# Maximum atomic spin moment, lattice parameter a and degree of spin polarisation near the Fermi level of crystals of space group Pm-3n

Entries: 6 crystals of space group Pm-3n. For each, maximum atomic spin moment, lattice parameter a and degree of spin polarisation near the Fermi level as calculated with PBEsol (unnamed code).

| crystal | max. spin moment of an atom (μB) | a (Å) | degree of spin polarisation (%) |
|---|---|---|---|
| Fe3As | 2.277 | 4.535 | 32.84 |
| Mn3Si | 0.540 | 4.395 | 36.07 |
| V3Cu | 0.183 | 4.649 | 12.80 |
| V3Ga | 0.144 | 4.723 | 2.31 |
| Co3As | 1.394 | 4.483 | 74.73 |
| Mn3Ga | 0.293 | 4.460 | 31.77 |

Where the degree of spin polarisation near the Fermi level is higher, the lattice parameter a is mostly smaller. Fe3As and Mn3Ga go against the trend. Degree of spin polarisation near the Fermi level: 32.84 % and 31.77 %. Lattice parameter a: 4.535 Å and 4.460 Å, so the lattice parameter a of Fe3As is larger. Range of lattice parameter a: from 4.395 Å for Mn3Si to 4.723 Å for V3Ga.